The density of states near the Fermi level and mean nearest-neighbour distance of 19 crystals of three elements were computed at the r2SCAN+rVV10 level with the unnamed code. The table below collects the results. The column for mean atomic mass was derived from the chemical formula, not calculated.

| crystal | structure | DOS within 0.2 eV of the Fermi level (states/eV per atom) | mean nearest-neighbour distance (Å) | mean atomic mass (u) |
|---|---|---|---|---|
| CoPtO2 | R-3m | 0.112 | 1.9154 | 72 |
| Ni2SiGe | P2_1/m | 0.284 | 2.2864 | 55 |
| Ni3PtSi4 | Pm | 0.253 | 2.2959 | 60 |
| Co3NiSi4 | R3 | 0.374 | 2.2990 | 43 |
| NiIrGe2 | Pmc2_1 | 0.290 | 2.3834 | 99 |
| Sc3InO | Pm-3m | 0.640 | 2.3931 | 53 |
| Fe2CoNi | Imm2 | 0.718 | 2.4079 | 57 |
| NbMoSe4 | Cm | 0.516 | 2.5479 | 84 |
| Ga2TeSe2 | R-3m | 0.257 | 2.5891 | 85 |
| TiAl2Co | I4/mmm | 0.566 | 2.6064 | 40 |
| Ti3Ni2Mo | P4/mmm | 1.067 | 2.6129 | 59 |
| NiAgSn | I4/mmm | 0.623 | 2.6601 | 95 |
| ZrTiSi | P-62m | 0.573 | 2.6637 | 56 |
| TiMoTe4 | P-6m2 | 0.233 | 2.7505 | 109 |
| Pb4Bi2O | I4/mmm | 0.192 | 2.7572 | 180 |
| NbWTe4 | P-6m2 | 0.503 | 2.7617 | 131 |
| InNiAu2 | I-4m2 | 0.442 | 2.8279 | 142 |
| MoSnTe4 | P3m1 | 0.543 | 2.8378 | 121 |
| ZrSnTe4 | P-3m1 | 0.256 | 2.9253 | 120 |

As a tendency, the mean atomic mass was higher for crystals with a larger mean nearest-neighbour distance. Against this tendency, the mean atomic mass of TiAl2Co (40 u) was lower than that of CoPtO2 (72 u), even though its mean nearest-neighbour distance was larger (2.6064 Å against 1.9154 Å).

ZrTiSi and NiIrGe2 formed a further exception: ZrTiSi had the larger mean nearest-neighbour distance of the two (2.6637 Å against 2.3834 Å), yet its mean atomic mass of 56 u was lower than the 99 u of NiIrGe2. The mean nearest-neighbour distance of TiMoTe4 (2.7505 Å) was close to that of Pb4Bi2O (2.7572 Å). Their mean atomic mass, however, was clearly different, at 109 u and 180 u.